## Calculated volume per atom and density of crystals that contain selenium

I calculated the volume per atom and density of 15 crystals that contain selenium with PBE, using the unnamed code, and collected the results in the table below. The column with the mean atomic mass comes from the formulas, not from the calculations. Volumes from PBE tend to be a little larger than measured, which makes the densities a little too low.

| crystal | mean atomic mass (u) | volume per atom (Å³) | density (g/cm³) |
|---|---|---|---|
| Mg2CdSe3 (P3m1) | 66 | 27.9 | 4.0 |
| Sn4Se3 (R-3m) | 102 | 29.8 | 5.7 |
| Cd4Se (P-3m1) | 106 | 25.8 | 6.8 |
| Sn3Se2S (Cmcm) | 91 | 27.0 | 5.6 |
| Cd5Se3S2 (R3m) | 86 | 28.2 | 5.1 |
| Be4Se3 (P6mm) | 39 | 18.3 | 3.5 |
| WSe (rock salt) | 131 | 17.9 | 12.2 |
| SiSeF2 (P6/mmm) | 36 | 17.6 | 3.4 |
| Y2Se (R-3m) | 86 | 28.0 | 5.1 |
| SbSe3 (R3m) | 90 | 24.9 | 6.0 |
| PtSe3 (P6_3/mmc) | 108 | 23.9 | 7.5 |
| GaInSe (P-6m2) | 88 | 26.6 | 5.5 |
| GaSe3 (Im-3m) | 77 | 22.1 | 5.8 |
| Ti3Se (Cu3Au type) | 56 | 15.9 | 5.8 |
| AlSe4 (I4/mmm) | 69 | 24.1 | 4.7 |

I find the highest density for WSe (12.2 g/cm³) and the lowest density for SiSeF2 (3.4 g/cm³). As a rule, the mean atomic mass is higher where the density is higher, though not in every case. Ti3Se has a higher density than Cd5Se3S2 (5.8 g/cm³ against 5.1 g/cm³), yet its mean atomic mass is lower (56 u against 86 u). Cd5Se3S2 is the less dense of the two even though its atoms are heavier. The reason is that they take up more room, 28.2 Å³ per atom against 15.9 Å³ for Ti3Se, and density is the mean atomic mass divided by the volume per atom.